A table of mean nearest-neighbour distance, density and Debye temperature for crystals that contain cadmium

The table below lists the mean nearest-neighbour distance, density and Debye temperature of 11 crystals that contain cadmium, and every value in it was calculated with SevenNet-0+D3(BJ) in SevenNet.

| crystal | mean nearest-neighbour distance (Å) | density (g/cm³) | elastic Debye temperature (K) |
|---|---|---|---|
| InCdBiTe (R3m) | 2.855 | 6.377 | 116 |
| MgCdSe2 (R3m) | 2.587 | 4.487 | 205 |
| Mg3ZnCd2Se6 (P1) | 2.538 | 4.409 | 208 |
| ZnBe2Cd3Se6 (P1) | 2.358 | 5.342 | 225 |
| ZnBe2Cd3S6 (P1) | 2.230 | 4.270 | 301 |
| In2CdO4 (spinel) | 2.206 | 6.769 | 331 |
| Mg2CdSnO4 (Pm) | 2.090 | 5.599 | 378 |
| Cd2SiGeO6 (R3) | 1.903 | 6.342 | 426 |
| Sc2CdO4 (spinel) | 2.135 | 4.806 | 457 |
| CdAl2O4 (spinel) | 1.972 | 5.132 | 497 |
| Mg4ZnCdO6 (P2/m) | 2.121 | 5.062 | 580 |

There is a clear inverse trend between the Debye temperature and the mean nearest-neighbour distance. On the whole, the crystals with a higher Debye temperature show a smaller mean nearest-neighbour distance. An exception can be found in Mg4ZnCdO6 and Cd2SiGeO6. With 580 K, Mg4ZnCdO6 has a higher Debye temperature than Cd2SiGeO6 with 426 K, yet its mean nearest-neighbour distance (2.121 Å) is larger than the mean nearest-neighbour distance of Cd2SiGeO6 (1.903 Å). Another case worth looking at is Sc2CdO4, whose Debye temperature of 457 K is higher than the 378 K of Mg2CdSnO4, while its mean nearest-neighbour distance of 2.135 Å is nevertheless larger than the 2.090 Å we find for Mg2CdSnO4. Of all the crystals listed, Mg4ZnCdO6 has the highest Debye temperature (580 K) and InCdBiTe the lowest (116 K).